Below are the band gaps of 18 crystals that contain chlorine. They were calculated with PBE+D3(BJ). The program was Quantum ESPRESSO. The geometries come from an earlier relaxation with PBEsol, a separate method. The mean atomic mass is fixed by the composition. It was not calculated.

| crystal | structure | mean atomic mass (u) | band gap (eV) |
|---|---|---|---|
| Li3Cl2F | I4/mmm | 18.5 | 6.23 |
| KCl | rock salt | 37.3 | 5.27 |
| KClO3 | R3m | 24.5 | 5.06 |
| Na3Cl2F | I4/mmm | 26.5 | 5.01 |
| Na2BrCl | P4/mmm | 40.3 | 4.64 |
| K3Br2Cl | P-6m2 | 52.1 | 4.48 |
| Na5BrCl4 | R-3m | 33.7 | 4.32 |
| Cs2NaGaCl6 | R-3m | 57.1 | 3.33 |
| Cs2LiGaCl6 | R-3m | 55.5 | 3.17 |
| Sr2NCl | R-3m | 56.2 | 1.86 |
| AgCl | zinc blende | 71.7 | 1.19 |
| AgCl | rock salt | 71.7 | 0.90 |
| CsRbSn2Cl6 | P4/mmm | 66.8 | 0.63 |
| Ag3Cl2F | I4/mmm | 68.9 | 0.63 |
| Cd4AsPCl2 | P1 | 78.3 | 0.37 |
| In2SbCl | Pmn2_1 | 96.7 | 0.26 |
| Cd4AsPCl2 | Pm | 78.3 | 0.00 |
| Cs2Rb2NCl | Pm | 81.0 | 0.00 |

As a rule, a higher mean atomic mass goes with a smaller band gap in this table. AgCl (zinc blende) and CsRbSn2Cl6 form an exception. AgCl (zinc blende) has the higher mean atomic mass of the two, with 71.7 u against 66.8 u. Its band gap, however, is larger, with 1.19 eV against 0.63 eV.